We calculated the minimum direct gap, lattice parameter c and mean nearest-neighbour distance of 11 crystals of space group I-4 that contain selenium with HSE06, using VASP. The table collects the results.

```
crystal	minimum direct gap (eV)	c (Å)	mean nearest-neighbour distance (Å)
Al4SeC2S	2.30	9.724	2.0769
Ga4SeC2S	2.25	9.872	2.1050
AlAg2BSe4	2.45	10.159	2.2629
In4SeC2S	1.31	10.740	2.3000
ZnCuAgSiSe4	1.47	11.708	2.3821
CuAgHgSiSe4	0.94	11.436	2.4060
CdAgAuSiSe4	0.99	11.971	2.4258
Al2CuAuSe4	1.77	11.123	2.4321
CdCu2GeSe4	1.02	11.468	2.4380
Cu2ZnSnSe4	0.90	11.421	2.4590
CdCu2SnSe4	0.74	11.740	2.4871
```

Crystals with a larger minimum direct gap mostly have a smaller lattice parameter c. Cu2ZnSnSe4 and ZnCuAgSiSe4 are one counterexample. The minimum direct gap of ZnCuAgSiSe4 (1.47 eV) is larger than that of Cu2ZnSnSe4 (0.90 eV), but the lattice parameter c of ZnCuAgSiSe4 (11.708 Å) is larger than that of Cu2ZnSnSe4 (11.421 Å).

Averaged over the 3 crystals that contain sulfur, the lattice parameter c is 10.112 Å. Over the remaining ones it is 11.378 Å. The lattice parameter c ranges from 9.724 Å for Al4SeC2S up to 11.971 Å for CdAgAuSiSe4. Swapping one element for the next one down its group raises the lattice parameter c each time: Al4SeC2S 9.724 Å, Ga4SeC2S 9.872 Å, In4SeC2S 10.740 Å.